### Calculated electron affinity, band gap and ionisation energy of films that contain aluminium

These are calculated values, not measured ones: electron affinity, band gap and ionisation energy for 12 films that contain aluminium, computed with revPBE using GPAW 26.7.0. These runs start from structures that had already been relaxed with PBE.

| crystal | crystal structure | film | electron affinity (eV) | band gap (eV) | ionisation energy (eV) |
|---|---|---|---|---|---|
| AlInSbP(11-20) | R3m | 6.4 Å | 4.7 | 0.22 | 4.9 |
| AlGa2P2N(100) | Imm2 | 5.5 Å | 4.6 | 0.35 | 4.9 |
| GaAlSb2(11-20) | R3m | 8.8 Å | 3.7 | 0.81 | 4.5 |
| AlCuTe2(110) | I-42d | 8.6 Å | 3.7 | 1.02 | 4.7 |
| Al2GaAs3(100) | – | 8 Å, As at the surface | 4.0 | 1.19 | 5.2 |
| Al4Ga2As3P3(100) | – | 8 Å, P at the surface | 4.1 | 1.27 | 5.4 |
| AlInAsP(11-20) | R3m | 8.2 Å | 3.8 | 1.41 | 5.2 |
| AlIn3P4(010) | Cm | 8.3 Å | 3.7 | 1.54 | 5.2 |
| AlIn2As3(11-20) | P3m1 | 4.3 Å | 3.5 | 1.74 | 5.2 |
| AlGa2N3(010) | Imm2 | 19.1 Å | 3.6 | 2.09 | 5.7 |
| Al4GaAs2P3(100) | Imm2 | 4.0 Å | 3.6 | 2.16 | 5.7 |
| AlGaAsN(11-20) | R3m | 3.5 Å | 3.0 | 2.23 | 5.2 |

The band gap and the electron affinity tend to move in opposite directions in this table. Compare Al4Ga2As3P3(100) with GaAlSb2(11-20): at 1.27 eV against 0.81 eV, the band gap of Al4Ga2As3P3(100) is larger, while its electron affinity of 4.1 eV is larger than the 3.7 eV of GaAlSb2(11-20). The trend also fails for AlInAsP(11-20) and AlCuTe2(110). For AlInAsP(11-20) the band gap is 1.41 eV, against 1.02 eV for AlCuTe2(110), so its band gap is larger. Its electron affinity, however, is larger: 3.8 eV compared with 3.7 eV. For the 6 crystals that contain phosphorus, the mean electron affinity comes to 4.1 eV, compared with 3.6 eV for all other entries.